### Crystals that contain oxygen: band gaps

The table lists the band gaps of 14 crystals that contain oxygen, which we calculate with mTASK in VASP. A relaxation with PBEsol precedes these calculations and fixes the structures. Unlike the other columns, the mean atomic mass depends only on the formula.

```
crystal,structure,mean atomic mass (u),band gap (eV)
HfZnO3,R-3,58,6.07
LiO,P6_3/mmc,11,4.24
HfSnO4,P2_1/m,60,4.85
ZnO,P6_3/mmc,41,2.41
LaNbO4,C2/c,49,4.88
LiNbO3,C2/m,30,4.18
ZrHfO4,P2_1/m,56,6.10
ZnMoO3,R-3,42,0.00
NaLiO2,Cmcm,15,4.28
RuWMoO8,Cm,46,0.00
TaPb2BiO6,I4/m,90,2.57
ScTaPb2O6,I4/m,74,3.85
HfTiO4,P2_1/m,48,4.78
TiZnO3,R-3,32,4.15
```

Sorting by the mean atomic mass leaves the band gap without any clear pattern. For the 4 crystals that contain hafnium, the mean band gap is 5.45 eV, while the remaining crystals average 3.06 eV. These results leave open whether all of the crystals can be made. Several exist only on paper.